Calculated values of the density of states near the Fermi level and distance to the site's neighbours for 14 point defects in crystals that contain nitrogen are collected in the table. The calculations used r2SCAN in VASP 6.6.1.

```
crystal,crystal structure,defect,DOS within 0.4 eV of the Fermi level (states/eV per atom),mean distance to neighbours (Å)
Ga4As3N,Cm,8.33% Ge,0.12,2.4472
Hf4CN3,Cmmm,8.33% B,0.23,2.2787
Hf2CN,P4/mmm,25% S,0.23,2.4533
Zr3CN2,P-6m2,"P-doped, cell of 36 atoms",0.26,2.4678
ZrHf3N4,P4/mmm,"B-doped, cell of 32 atoms",0.28,2.2668
ZrHfN2,Pm,16.7% C,0.28,2.2741
Ti2CN,R-3m,14.3% P,0.32,2.3169
Zr2HfCN2,P3m1,25% S,0.33,2.6684
Nb2CN,R-3m,25% Ti,0.33,2.1791
ZrHf4N5,Immm,20% O,0.34,2.2901
Ti7C3N4,R3m,25% S,0.36,2.5161
TiMo3CN3,P3m1,5.56% B,0.41,2.1719
WMoN2,P3m1,12.5% S,0.45,2.4977
HfTiVN3,P-3m1,16.7% Zr,0.51,2.2176
```

The density of states near the Fermi level and the distance to the site's neighbours show no clear relation in this table. The 4 crystals that contain titanium have a mean density of states near the Fermi level of 0.40 states/eV per atom. For the others, the mean is 0.29 states/eV per atom.